## Calculated ionisation energy and band gap of films that contain oxygen

The following table contains calculated values of ionisation energy and band gap for 8 films that contain oxygen. The calculations were carried out in CP2K with PBEsol. Before these calculations, the crystal structures had been relaxed with HSE06.

```
crystal          crystal structure    film  ionisation energy (eV)  band gap (eV)
HfO2(100)                   P2_1/c   5.0 Å                     7.6            3.7
TeO2(100)               P2_12_12_1   4.3 Å                     5.9            3.4
Sc6TeO12(10-11)                R-3  11.8 Å                     6.2            3.0
Ba3MoO6(010)                  C2/m   6.0 Å                     4.4            2.6
NbGaO4(001)                   P2/c   9.9 Å                     7.0            2.6
MgGeO3(10-11)                  R-3  12.3 Å                     5.9            2.5
Ba2Cu2O3(100)                 C2/m  19.4 Å                     3.4            1.7
Sr3SiO(100)                   Pnma   7.1 Å                     1.8            0.3
```

It can be seen that ionisation energy and band gap mostly rise together: the crystals with a higher ionisation energy usually have a larger band gap. The trend does not hold everywhere. Compared with TeO2(100), NbGaO4(001) has a higher ionisation energy (7.0 eV against 5.9 eV), but its band gap is smaller (2.6 eV against 3.4 eV). For HfO2(100), the band gap is largest in the table, at 3.7 eV. For Sr3SiO(100), it is smallest, at 0.3 eV.